# Change in volume per atom, distance to the site's neighbours and maximum gap near the Fermi level for a set of point defects in crystals that contain lead

This table holds calculated values of the change in volume per atom, distance to the site's neighbours and maximum gap near the Fermi level for 9 point defects in crystals that contain lead, obtained with PBE in VASP.

```
crystal    crystal structure                                            defect  change in volume (%)  mean distance to neighbours (Å)  max. gap near the Fermi level (eV)
Pb2TeS                  R-3m  25% Se, −1.5% biaxial strain in the (0001) plane                   0.9                           3.0708                                 0.3
Pb3TeSeS                P3m1                         P-doped, cell of 24 atoms                  −2.6                           3.0109                                 0.5
PbS                rock salt                                          6.25% Au                   0.3                           3.0381                                 0.5
MgPbSeS                  R3m                         P-doped, cell of 28 atoms                  −0.5                           2.7343                                 0.7
HfSnPb2O6               Amm2                                           16.7% N                   1.8                           2.1893                                 1.3
BaTi2PbO6               I4mm                         N-doped, cell of 30 atoms                  −0.3                           1.8477                                 1.5
GePbB2O6                 R-3                        In-doped, cell of 40 atoms                  −1.4                           2.5258                                 1.7
TaAlPb2O6               Pmm2                                           8.33% F                   1.6                           2.1522                                 1.9
PbTiO3                  I4/m                        Al-doped, cell of 40 atoms                  −2.7                           1.9021                                 2.4
```

Pb2TeS with 25% Se has the largest distance to the site's neighbours in the table, 3.0708 Å, and N-doped BaTi2PbO6 has the smallest, 1.8477 Å. In most cases, a crystal with a larger maximum gap near the Fermi level has a smaller distance to the site's neighbours. The tendency does not hold for TaAlPb2O6 with 8.33% F and N-doped BaTi2PbO6. With 1.9 eV against 1.5 eV, TaAlPb2O6 with 8.33% F has the larger maximum gap near the Fermi level, yet its distance to the site's neighbours is larger: 2.1522 Å against 1.8477 Å.